**Computed work function, surface energy, mean nearest-neighbour distance and density of states near the Fermi level for a set of films that contain aluminium**

A table of 18 films that contain aluminium is given below, with the work function, surface energy, mean nearest-neighbour distance and density of states near the Fermi level of each. These quantities were computed with r2SCAN, and VASP 6.6.1 was used for the calculations.

| crystal | crystal structure | film | work function (eV) | surface energy (J/m²) | mean nearest-neighbour distance (Å) | DOS within 0.2 eV of the Fermi level (states/eV per atom) |
|---|---|---|---|---|---|---|
| AlP(10-10) | NiAs type | 12.4 Å | 5.86 | 1.2 | 2.4789 | 0.136 |
| AlGaNi2(110) | Heusler | 8.1 Å | 4.82 | 1.5 | 2.4331 | 0.460 |
| Al3CuPt(11-20) | P3m1 | 6.3 Å | 4.68 | 1.4 | 2.4827 | 0.312 |
| NbAlRu2(110) | P4/mmm | 6.5 Å | 4.66 | 2.5 | 2.5976 | 0.704 |
| MgAlB4(100) | Immm | 6.1 Å | 4.66 | 2.7 | 1.8937 | 0.265 |
| Al2CoNi(100) | P2_1 | 9.1 Å | 4.61 | 2.0 | 2.3676 | 0.531 |
| AlPt(001) | P2_13 | 7.3 Å | 4.58 | 1.5 | 2.5246 | 0.320 |
| AlNi(100) | C2/m | 5.3 Å | 4.52 | 2.1 | 2.4341 | 0.667 |
| TiAl(101) | P4/mmm | 4.6 Å | 4.39 | 1.9 | 2.7598 | 1.410 |
| TiAl2(001) | I4_1/amd | 12.1 Å | 4.35 | 1.7 | 2.7235 | 0.456 |
| NbAlCo2(110) | P4/mmm | 5.9 Å | 4.34 | 2.5 | 2.4966 | 0.781 |
| Ti2AlCu(110) | Pmmm | 6.9 Å | 4.32 | 1.9 | 2.6579 | 1.034 |
| Al5Mo(10-10) | P6_322 | 8.5 Å | 4.13 | 2.1 | 2.6587 | 0.465 |
| Ti3Al2Ga(100) | C2/m | 4.2 Å | 3.98 | 2.3 | 2.7609 | 1.578 |
| Sc3Al(0001) | P6_3/mmc | 9.9 Å | 3.75 | 1.4 | 3.0195 | 1.445 |
| NbAlN2(11-20) | R-3m | 5.8 Å | 3.61 | 2.9 | 1.9653 | 0.333 |
| TiAlN2(11-20) | R-3m | 4.3 Å | 3.55 | 3.2 | 2.0177 | 0.553 |
| Sc2Al(10-10) | P6_3/mmc | 4.2 Å | 3.46 | 1.5 | 2.8493 | 1.139 |

For Ti3Al2Ga(100), the density of states near the Fermi level is highest in the table, at 1.578 states/eV per atom. For AlP(10-10), it is lowest, at 0.136 states/eV per atom. It can be seen that density of states near the Fermi level and mean nearest-neighbour distance mostly rise together: the crystals with a higher density of states near the Fermi level usually have a larger mean nearest-neighbour distance. Not all crystals follow the trend, as TiAlN2(11-20) and AlPt(001) show. The density of states near the Fermi level is higher for TiAlN2(11-20) (0.553 states/eV per atom versus 0.320 states/eV per atom), but the mean nearest-neighbour distance of TiAlN2(11-20), 2.0177 Å, is smaller than that of AlPt(001), 2.5246 Å. A mean density of states near the Fermi level of 1.006 states/eV per atom is found for the 5 crystals that contain titanium, and one of 0.581 states/eV per atom for all the others.